# Comparing crystals of space group Pmmm by volume per atom, formation energy and maximum zone-centre phonon frequency without LO shift

None of the numbers below were measured. The volume per atom, formation energy and maximum zone-centre phonon frequency without LO shift of these 6 crystals of space group Pmmm were calculated with PET-MAD-S 1.6 in UPET. The mean atomic mass is not a calculated result. It follows directly from each crystal's formula.

```
crystal	volume per atom (Å³)	formation energy (eV/atom)	mean atomic mass (u)	max. phonon at Γ, no LO shift (cm⁻¹)
ZnTlCuSb2	25.217	0.1411	115.4	244.15
Zr2SiGe	18.729	-0.5809	70.8	308.47
ZrTaGe2	17.862	-0.2958	104.4	295.18
Hf2NbVSi4	15.980	-0.3097	76.6	376.73
Ti3NbSi2Ge2	15.443	-0.4335	54.7	374.46
SnPb3F10	13.883	-2.5553	66.4	490.54
```

- There is a clear tendency here for a higher mean atomic mass to come with a higher formation energy.
- Zr2SiGe and Ti3NbSi2Ge2 go against this trend. Zr2SiGe has the higher mean atomic mass (70.8 u against 54.7 u), yet its formation energy is lower, at -0.5809 eV/atom against -0.4335 eV/atom.
- ZnTlCuSb2 has the highest formation energy in the table, at 0.1411 eV/atom, and SnPb3F10 the lowest, at -2.5553 eV/atom.